Crystals of space group P-3m1: volume per atom and band gap

The following table gives volume per atom and band gap for each of 7 crystals of space group P-3m1, as calculated at the PBE+U level in the unnamed code.

| crystal | volume per atom (Å³) | band gap (eV) |
|---|---|---|
| WMo2O9 | 13.932 | 0.25 |
| ScAlCu2O4 | 11.786 | 2.55 |
| ScGaCu2O4 | 12.310 | 1.50 |
| WMo2S9 | 25.708 | 0.00 |
| AlInCu2O4 | 12.324 | 1.43 |
| GaInCu2O4 | 12.877 | 0.83 |
| WMo2Se9 | 30.303 | 0.00 |

The volume per atom ranges from 11.786 Å³ for ScAlCu2O4 to 30.303 Å³ for WMo2Se9. The band gap and the volume per atom tend to move in opposite directions: a larger band gap usually comes with a smaller volume per atom.